# A look at ionisation energy, mean nearest-neighbour distance, band gap and electron affinity across films with (110) faces

We calculated ionisation energy, mean nearest-neighbour distance, band gap and electron affinity for 10 films with (110) faces with PBEsol, using VASP, and put the results in the table below.

```
crystal         crystal structure                     film  ionisation energy (eV)  mean nearest-neighbour distance (Å)  band gap (eV)  electron affinity (eV)
InSb(110)                       –   9 Å, Sb at the surface                     4.5                                2.811          0.686                   3.860
AlP(110)              zinc blende                   11.6 Å                     5.7                                2.344          1.133                   4.596
Na2Ag5Br7(110)                  –  14 Å, Na at the surface                     4.4                                2.810          1.191                   3.258
SnO2(110)                  rutile                   16.8 Å                     7.4                                2.042          0.711                   6.700
Cd2SeS(110)                     –    9 Å, S at the surface                     5.9                                2.516          1.368                   4.486
Mg4ZnO5(110)                 I4/m                    4.7 Å                     4.7                                1.999          1.910                   2.785
Li3Sb(110)                  Fm-3m                   11.5 Å                     4.0                                2.717          0.869                   3.132
TiSnS4(110)                  Imma                   10.0 Å                     6.2                                2.374          0.838                   5.367
TiO2(110)                  rutile                   13.0 Å                     7.4                                1.866          2.053                   5.369
AlAs(110)             zinc blende                   14.1 Å                     5.3                                2.445          0.737                   4.612
```

The largest electron affinity in the table belongs to SnO2(110), at 6.700 eV, and the smallest to Mg4ZnO5(110), at 2.785 eV. There's a general trend here: the higher the ionisation energy, the larger the electron affinity, more or less. One exception is Cd2SeS(110) against AlAs(110): Cd2SeS(110) has the higher ionisation energy (5.9 eV versus 5.3 eV), but its electron affinity is smaller, 4.486 eV versus 4.612 eV.